## Electron affinity, ionisation energy and minimum direct gap across films with (11-20) faces

Below are the electron affinity, ionisation energy and minimum direct gap of 10 films with (11-20) faces. None of these numbers are measured. They come from PW91 calculations done in SIESTA. Before these calculations, the structures had been relaxed with a different method, PBEsol.

| crystal | crystal structure | film | electron affinity (eV) | ionisation energy (eV) | minimum direct gap (eV) |
|---|---|---|---|---|---|
| LaYO3(11-20) | P3m1 | 5.7 Å | 0.60 | 3.6 | 3.311 |
| VGaC2(11-20) | P6_3mc | 6.6 Å | 3.91 | 4.4 | 0.574 |
| AlBN2(11-20) | R3m | 7.1 Å | 2.84 | 4.8 | 2.298 |
| Cd4HgTe5(11-20) | R3m | 9.2 Å | 3.69 | 5.1 | 1.463 |
| In2SbP(11-20) | P3m1 | 4.4 Å | 3.51 | 5.2 | 1.645 |
| KNaI2(11-20) | R-3m | 4.7 Å | 1.34 | 5.4 | 4.038 |
| Mg3HgTe3S(11-20) | P3m1 | 8.9 Å | 3.40 | 5.4 | 2.023 |
| AlInP2(11-20) | R3m | 8.0 Å | 4.02 | 5.5 | 1.745 |
| Si(11-20) | P6_3/mmc | 3.8 Å, H-capped | 2.57 | 5.7 | 3.263 |
| MgZnCd2S4(11-20) | P3m1 | 8.0 Å | 3.71 | 6.2 | 2.489 |

The minimum direct gap and the electron affinity broadly run in opposite directions here. A larger minimum direct gap usually means a smaller electron affinity, though not in every case. The trend does not hold everywhere. AlInP2(11-20) has a larger minimum direct gap than Cd4HgTe5(11-20) (1.745 eV vs. 1.463 eV), and still its electron affinity (4.02 eV) is larger than that of Cd4HgTe5(11-20) (3.69 eV). MgZnCd2S4(11-20) and In2SbP(11-20) are another exception: MgZnCd2S4(11-20) has the larger minimum direct gap of the two (2.489 eV against 1.645 eV), yet its electron affinity is larger, at 3.71 eV compared with 3.51 eV for In2SbP(11-20). KNaI2(11-20) has the largest minimum direct gap, at 4.038 eV, while VGaC2(11-20) has the smallest, at 0.574 eV. LaYO3(11-20) and Si(11-20) almost match in minimum direct gap (3.311 eV, 3.263 eV), and still the electron affinity separates them clearly (0.60 eV, 2.57 eV).